**A survey of mean nearest-neighbour distance, density of states near the Fermi level, surface energy and net spin moment per atom in films that contain boron**

The table below lists the calculated mean nearest-neighbour distance, density of states near the Fermi level, surface energy and net spin moment per atom of 14 films that contain boron, obtained with PBEsol in the unnamed plane-wave code.

| crystal | crystal structure | film | mean nearest-neighbour distance (Å) | DOS within 0.2 eV of the Fermi level (states/eV per atom) | surface energy (J/m²) | net moment per atom (μB) |
|---|---|---|---|---|---|---|
| NdB6(110) | Pm-3m | 8.7 Å | 1.84 | 0.9 | 3.071 | 0.5 |
| CoNiB(010) | Ima2 | 7.4 Å | 1.99 | 1.0 | 3.261 | 0.2 |
| FeCoB(110) | Fmmm | 7.1 Å | 2.02 | 0.8 | 3.015 | 1.0 |
| MnFeB2(100) | Pmn2_1 | 4.4 Å | 1.92 | 0.6 | 3.561 | 0.8 |
| FeCoB2(100) | I-4m2 | 5.8 Å | 1.91 | 0.7 | 3.579 | 0.4 |
| Co3B(001) | Pnma | 6.5 Å | 1.96 | 1.2 | 3.063 | 0.9 |
| CrB2(10-11) | P6/mmm | 5.8 Å | 1.83 | 0.6 | 1.711 | 0.0 |
| FeNiB2(010) | Amm2 | 4.3 Å | 1.92 | 0.8 | 3.395 | 0.3 |
| Fe2CoNiB2(110) | Fmm2 | 5.3 Å | 2.03 | 0.8 | 2.872 | 0.9 |
| Fe2B(100) | I4/mcm | 5.0 Å | 2.06 | 1.0 | 3.731 | 1.3 |
| FeNi3B4(010) | Amm2 | 5.7 Å | 1.89 | 0.5 | 2.967 | 0.1 |
| Fe2MoB4(001) | Immm | 18.7 Å | 1.93 | 0.5 | 2.766 | 0.3 |
| VMnB2(010) | Amm2 | 6.0 Å | 1.94 | 0.7 | 4.196 | 0.2 |
| FeNiB(010) | Ima2 | 5.0 Å | 2.00 | 0.9 | 3.261 | 0.8 |

At one end of the range sits Fe2B(100), with a net spin moment per atom of 1.3 μB. At the other end is CrB2(10-11), with 0.0 μB. Broadly, crystals with a larger mean nearest-neighbour distance also tend to have a larger net spin moment per atom. Not every crystal follows this pattern. Compare CoNiB(010) and NdB6(110), whose mean nearest-neighbour distance values are 1.99 Å and 1.84 Å, respectively. Although the mean nearest-neighbour distance of CoNiB(010) is larger, its net spin moment per atom (0.2 μB) is smaller than that of NdB6(110) (0.5 μB).